For 9 elemental crystals, the mean nearest-neighbour distance and minimum optical phonon frequency given here come from r2SCAN calculations run in VASP.

| crystal | mean nearest-neighbour distance (Å) | min. optical phonon at Γ (cm⁻¹) |
|---|---|---|
| Nb (P6/mmm) | 2.66 | -162.5 |
| Ta (hcp) | 2.89 | -74.7 |
| Pt (hcp) | 2.74 | -27.4 |
| Au (P6_3/mmc) | 2.89 | 23.6 |
| Ir (R-3m) | 2.71 | 100.1 |
| Sb (R-3m) | 2.93 | 112.7 |
| Sc (hcp) | 3.23 | 127.8 |
| Rh (hcp) | 2.68 | 151.4 |
| B (R-3m) | 1.72 | 487.1 |

The mean nearest-neighbour distance ranges from 1.72 Å for B to 3.23 Å for Sc. No clear link between mean nearest-neighbour distance and minimum optical phonon frequency appears among these crystals. With mean nearest-neighbour distances of 2.66 Å and 2.68 Å, Nb and Rh are almost alike in mean nearest-neighbour distance, yet their minimum optical phonon frequencies differ clearly: -162.5 cm⁻¹ against 151.4 cm⁻¹.

Where the phonon table shows a negative frequency, the frequency is imaginary. This indicates that the crystal is not stable in the listed structure.